### Calculated outward shift of the neighbours, maximum shift of a host atom and density of states near the Fermi level of point defects in crystals that contain tellurium

Below, 7 point defects in crystals that contain tellurium are listed together with their outward shift of the neighbours, maximum shift of a host atom and density of states near the Fermi level. All values were computed in Quantum ESPRESSO with rev-vdW-DF2.

```
crystal      crystal structure                                              defect  mean outward shift of neighbours (Å)  max. shift of a host atom (Å)  DOS within 0.4 eV of the Fermi level (states/eV per atom)
PtWTeS3                   P3m1                  S-on-Pt antisite, cell of 24 atoms                                   0.1                            0.1                                                      0.380
TaMoTe2Se2                P3m1  Te-on-Se antisite (next to 3 Mo), cell of 24 atoms                                   0.1                            0.1                                                      0.483
TiMo3Te6Se2               P3m1          Mo vacancy (site 3 of 3), cell of 35 atoms                                  -0.1                            0.1                                                      0.517
Pt5TeSe8S                 P3m1          Pt vacancy (site 2 of 5), cell of 44 atoms                                   0.1                            0.2                                                      0.338
NbMoTe2Se2               P-6m2                 Mo-on-Te antisite, cell of 24 atoms                                  -0.2                            0.2                                                      0.569
HfMoTeSe3                 P3m1                 Te-on-Hf antisite, cell of 24 atoms                                   0.2                            0.2                                                      0.343
NbWTe2Se2                 P3m1         Se vacancy (next to 3 Nb), cell of 23 atoms                                   0.2                            0.4                                                      0.304
```

Density of states near the Fermi level and outward shift of the neighbours are negatively correlated in this set: crystals whose density of states near the Fermi level is higher mostly have a smaller outward shift of the neighbours. One exception concerns the Te-on-Hf antisite in HfMoTeSe3 and the Pt vacancy in Pt5TeSe8S. The density of states near the Fermi level is higher for the Te-on-Hf antisite in HfMoTeSe3 (0.343 states/eV per atom) than for the Pt vacancy in Pt5TeSe8S (0.338 states/eV per atom), whereas the outward shift of the neighbours is larger for the Te-on-Hf antisite in HfMoTeSe3 (0.2 Å) than for the Pt vacancy in Pt5TeSe8S (0.1 Å). The Mo-on-Te antisite in NbMoTe2Se2 and the Se vacancy in NbWTe2Se2 mark the two ends of the density of states near the Fermi level range, at 0.569 states/eV per atom and 0.304 states/eV per atom respectively.